This data set lists the density of states near the Fermi level and mean nearest-neighbour distance of 16 crystals that contain bismuth. All values were calculated with PBEsol in the unnamed plane-wave code.

```
crystal                DOS within 0.2 eV of the Fermi level (states/eV per atom)  mean nearest-neighbour distance (Å)
AlFeBi2O6 (P4/mmm)                                                         0.306                                 2.04
RuPbBi2O6 (Pmm2)                                                           0.228                                 2.06
PrBi2ClO4 (P4/mmm)                                                         1.060                                 2.40
PrBi2BrO4 (P4/mmm)                                                         1.051                                 2.42
Ni2BiBr (P-4m2)                                                            0.560                                 2.43
In2Co3Cu3Bi2 (Pmm2)                                                        0.497                                 2.48
Bi4SbIO4 (C2/m)                                                            0.083                                 2.50
InNi2Bi (P4mm)                                                             0.435                                 2.54
La2BiN (P4/nmm)                                                            0.142                                 2.60
NiAuSn6Bi2 (C2)                                                            0.468                                 2.74
MnCrBi2 (Pnnm)                                                             0.622                                 2.79
DyPtBi (half-Heusler)                                                      2.888                                 2.89
AlInBi2 (R-3m)                                                             0.581                                 2.98
Tl4Bi3Sb (I4/mmm)                                                          0.471                                 3.34
TlBi (R-3m)                                                                0.597                                 3.45
Rb3K3Bi2 (P-6m2)                                                           0.060                                 3.65
```

Within this table, density of states near the Fermi level and mean nearest-neighbour distance show no clear relationship. At 2.888 states/eV per atom, the density of states near the Fermi level of DyPtBi is the highest in the table, whereas that of Rb3K3Bi2, at 0.060 states/eV per atom, is the lowest.